Computed formation energy, volume per atom and density for crystals that contain germanium

I computed the formation energy, volume per atom and density for 8 crystals that contain germanium with PBEsol, using GPAW, and collect the results in the following table. The mean atomic mass is not a result of my calculations. It follows directly from the formula.

\begin{tabular}{lrrrr}
\hline
crystal & formation energy (eV/atom) & volume per atom (Å³) & density (g/cm³) & mean atomic mass (u) \\
\hline
Cs2GeSnCl6 (P4/mmm) & -1.45 & 31.1 & 3.58 & 67.0 \\
Si7Ge3Sn2 (P3m1) & 0.10 & 22.9 & 3.95 & 54.3 \\
SiGeSn (Imma) & 0.11 & 25.5 & 4.77 & 73.1 \\
Si2Ge4SnPb (P3m1) & 0.18 & 25.5 & 5.48 & 84.1 \\
TiGe (Pnma) & -0.68 & 15.6 & 6.39 & 60.2 \\
SiGePb2 (P-4m2) & 0.35 & 30.4 & 7.03 & 128.8 \\
LuAuGe (P6\_3mc) & -0.82 & 19.5 & 12.60 & 148.2 \\
PdPtGe (Pm) & -0.50 & 15.0 & 13.78 & 124.7 \\
\hline
\end{tabular}

Among these crystals, the density of PdPtGe is highest, at 13.78 g/cm³, while that of Cs2GeSnCl6 is lowest, at 3.58 g/cm³. In most cases, the crystal with the higher density also has the higher mean atomic mass.

One counterexample is TiGe compared with SiGeSn. Its density is higher (6.39 g/cm³ versus 4.77 g/cm³), while its mean atomic mass is lower (60.2 u versus 73.1 u). Although the atoms of SiGeSn are heavier, SiGeSn is the less dense of the two. The reason is its larger volume per atom, 25.5 Å³ compared with 15.6 Å³ for TiGe.